This data set contains 17 point defects in crystals that contain chlorine. For each, VASP 6.6.1 with PBE provides the calculated defect formation energy and maximum gap near the Fermi level.

| crystal | crystal structure | defect | defect formation energy (eV) | max. gap near the Fermi level (eV) |
|---|---|---|---|---|
| Na2Ag2BrCl3 | Pmm2 | Na-on-Ag antisite (next to 6 Cl), +2.4% biaxial strain in the (001) plane, cell of 32 atoms | -2.779 | 2.3 |
| Ti2BrN2Cl | – | Cl-on-Br antisite, sheet, cell of 24 atoms | -0.420 | 0.6 |
| Cs2Rb2BrCl3 | Pmm2 | Cl-on-Br antisite, +0.8% biaxial strain in the (100) plane, cell of 32 atoms | -0.265 | 4.5 |
| Cs2AgSbCl6 | Fm-3m | Cs interstitial, cell of 31 atoms | 0.208 | 1.3 |
| TlCl | rock salt | Cl interstitial, cell of 33 atoms | 0.820 | 2.6 |
| K3BrCl2 | P-6m2 | Br interstitial, cell of 25 atoms | 0.989 | 3.0 |
| KNaCl2 | R-3m | O interstitial, cell of 29 atoms | 1.114 | 3.3 |
| NaCl | rock salt | O interstitial, cell of 33 atoms | 1.193 | 3.4 |
| RbNiCl3 | P6_3/mmc | Cl vacancy, cell of 29 atoms | 1.752 | 0.5 |
| Na3I2Cl | P-3m1 | Na interstitial, cell of 25 atoms | 1.897 | 3.1 |
| Li2BrCl | P4/mmm | H interstitial, cell of 33 atoms | 2.578 | 2.1 |
| Tl3ICl2 | P-6m2 | I vacancy, cell of 23 atoms | 2.585 | 2.0 |
| K2NaCl3 | P-3m1 | Cl vacancy (next to 3 K and 3 Na), −1.2% biaxial strain in the (0001) plane, cell of 23 atoms | 4.428 | 3.9 |
| CsClO4 | F-43m | Cs vacancy, cell of 23 atoms | 5.801 | 5.5 |
| Y4AsClO4 | P2/m | O vacancy (site 2 of 2), cell of 29 atoms | 6.279 | 0.6 |
| LuBi2ClO4 | P4/mmm | Bi vacancy, cell of 31 atoms | 6.623 | 1.9 |
| AlCl3 | R-3c | Al-on-Cl antisite, cell of 32 atoms | 8.928 | 1.9 |

The Cl vacancy in RbNiCl3 shows the smallest maximum gap near the Fermi level (0.5 eV), while the Cs vacancy in CsClO4 shows the largest (5.5 eV). The defect formation energy varies without any clear dependence on the maximum gap near the Fermi level. All defects are neutral. Their energies assume that atoms are exchanged with the pure elements.